Here are elastic constant C44, transverse speed of sound, elastic constant C13 and volume per atom for 11 crystals of space group P4/mmm. All values come from PBEsol calculations run in SIESTA.

| crystal | C44 (GPa) | transverse speed of sound (km/s) | C13 (GPa) | volume per atom (Å³) |
|---|---|---|---|---|
| MgSnSe2 | 22.4 | 2.53 | 18.20 | 24.198 |
| TaSF2 | 28.4 | 2.99 | 20.57 | 19.043 |
| CaCuSe2 | 9.6 | 1.86 | 24.24 | 22.610 |
| MgZnSe2 | 39.1 | 2.93 | 36.88 | 19.838 |
| Cd2SeS | 28.4 | 2.35 | 44.45 | 21.141 |
| SrFeO2 | 72.8 | 3.77 | 67.29 | 12.934 |
| Ba2ZrHfO6 | 91.5 | 3.77 | 81.11 | 14.545 |
| Nb2SiN | 66.8 | 3.84 | 90.56 | 13.682 |
| Sc3InN4 | 143.1 | 5.06 | 113.34 | 11.630 |
| Al2CuRu | 111.9 | 3.64 | 123.34 | 13.132 |
| AgRu3 | 138.6 | 3.14 | 188.70 | 14.259 |

The volume per atom runs from 11.630 Å³ for Sc3InN4 up to 24.198 Å³ for MgSnSe2. In most cases the crystal with the larger volume per atom has the lower transverse speed of sound. Compare Ba2ZrHfO6 with Al2CuRu: volume per atom is 14.545 Å³ and 13.132 Å³, transverse speed of sound is 3.77 km/s and 3.64 km/s. So Ba2ZrHfO6 has the larger volume per atom but the higher transverse speed of sound. The 4 crystals that contain selenium have a mean volume per atom of 21.947 Å³. For the others the mean is 14.175 Å³.